Here we look at 8 crystals that contain aluminium. Their transverse speed of sound, formation energy, longitudinal speed of sound and shear modulus were calculated with PET-MAD-S 1.6, using UPET, and are collected in the table.

```json
[
  {"crystal": "ScAlN2", "structure": "P-4m2", "transverse speed of sound (km/s)": 4.51, "formation energy (eV/atom)": -1.6572, "longitudinal speed of sound (km/s)": 8.8, "shear modulus (GPa)": 68.4},
  {"crystal": "Sc3Al3Ga2N8", "structure": "P3m1", "transverse speed of sound (km/s)": 4.26, "formation energy (eV/atom)": -1.4354, "longitudinal speed of sound (km/s)": 8.2, "shear modulus (GPa)": 72.6},
  {"crystal": "Al5Pt", "structure": "I4/mcm", "transverse speed of sound (km/s)": 3.33, "formation energy (eV/atom)": -0.4727, "longitudinal speed of sound (km/s)": 6.0, "shear modulus (GPa)": 61.2},
  {"crystal": "GaAlAs2", "structure": "P3m1", "transverse speed of sound (km/s)": 2.99, "formation energy (eV/atom)": -0.5181, "longitudinal speed of sound (km/s)": 5.2, "shear modulus (GPa)": 40.1},
  {"crystal": "Li2Al3Ag3", "structure": "Pmmn", "transverse speed of sound (km/s)": 2.25, "formation energy (eV/atom)": -0.1312, "longitudinal speed of sound (km/s)": 4.4, "shear modulus (GPa)": 27.6},
  {"crystal": "Al3Ga2InSb6", "structure": "P31m", "transverse speed of sound (km/s)": 2.35, "formation energy (eV/atom)": -0.2346, "longitudinal speed of sound (km/s)": 4.2, "shear modulus (GPa)": 26.9},
  {"crystal": "Al3Ga4InSb8", "structure": "R3m", "transverse speed of sound (km/s)": 2.28, "formation energy (eV/atom)": -0.2387, "longitudinal speed of sound (km/s)": 4.1, "shear modulus (GPa)": 26.1},
  {"crystal": "AlAuS3", "structure": "Cc", "transverse speed of sound (km/s)": 2.30, "formation energy (eV/atom)": -0.5252, "longitudinal speed of sound (km/s)": 3.9, "shear modulus (GPa)": 27.6}
]
```

The formation energy ranges from -1.6572 eV/atom for ScAlN2 up to -0.1312 eV/atom for Li2Al3Ag3. Here the transverse speed of sound and the formation energy tend to move in opposite directions. A case that runs against it is Al5Pt, whose transverse speed of sound of 3.33 km/s exceeds the 2.30 km/s of AlAuS3, while its formation energy of -0.4727 eV/atom is higher than the value for AlAuS3, -0.5252 eV/atom.